# Density, lattice parameter c and mean nearest-neighbour distance of crystals of space group I422 that contain copper

For 9 crystals of space group I422 that contain copper, the density, lattice parameter c and mean nearest-neighbour distance were calculated with PBEsol using GPAW and are given below.

| crystal | density (g/cm³) | c (Å) | mean nearest-neighbour distance (Å) |
|---|---|---|---|
| Al4CuRu | 4.993 | 5.116 | 2.55 |
| Al4CuRh | 5.073 | 4.991 | 2.54 |
| NaCuB2Te4 | 6.040 | 5.976 | 2.45 |
| Al4CuAu | 6.379 | 5.067 | 2.61 |
| Al4CuPt | 6.621 | 4.946 | 2.57 |
| In4CuAg | 8.574 | 5.340 | 2.81 |
| In4NiCu | 8.743 | 5.274 | 2.71 |
| In4CuPd | 8.969 | 5.357 | 2.77 |
| In4CuAu | 9.772 | 5.312 | 2.81 |

In most cases, the mean nearest-neighbour distance is larger where the density is higher. An exception is formed by NaCuB2Te4 and Al4CuRu: NaCuB2Te4 has the higher density (6.040 g/cm³ against 4.993 g/cm³), yet its mean nearest-neighbour distance is smaller (2.45 Å against 2.55 Å).